**Films that contain oxygen: ionisation energy and minimum direct gap**

I calculated the ionisation energy and minimum direct gap of 13 films that contain oxygen with HSEsol, using VASP, and collected the results in the following table. The crystal structures used here had been relaxed beforehand with PBE.

```
crystal,crystal structure,film,ionisation energy (eV),minimum direct gap (eV)
CuBiSeO(100),P4/nmm,4.0 Å,4.571,1.264
AlInCu2O4(11-20),P-3m1,7.8 Å,5.529,1.512
CdPdO2(110),Pmna,7.0 Å,6.347,1.834
SnO2(001),rutile,8.1 Å,7.775,1.935
Ge2N2O(110),–,"9 Å, N at the surface",7.762,3.109
CeO2(111),fluorite,9.5 Å,7.266,3.498
TiO2(010),Pbca,9.3 Å,9.031,4.061
ZrO2(100),P4_2/nmc,9.1 Å,6.110,4.535
SiGeO4(001),P2_1/c,7.1 Å,8.542,4.871
MgO(001),rock salt,12.7 Å,6.451,5.007
HfTiO4(010),P2_1/m,5.5 Å,8.499,5.300
SiO2(001),P4_12_12,8.9 Å,9.397,5.318
Al2O3(100),C2/m,11.6 Å,8.291,6.118
```

I found that a higher ionisation energy usually went together with a larger minimum direct gap. The trend was broken by SnO2(001) and ZrO2(100): although the ionisation energy of SnO2(001) (7.775 eV) was higher than that of ZrO2(100) (6.110 eV), its minimum direct gap (1.935 eV) was smaller than that of ZrO2(100) (4.535 eV). Although the ionisation energy of CdPdO2(110) (6.347 eV) was very close to that of MgO(001) (6.451 eV), the minimum direct gap was clearly different: 1.834 eV for CdPdO2(110) and 5.007 eV for MgO(001).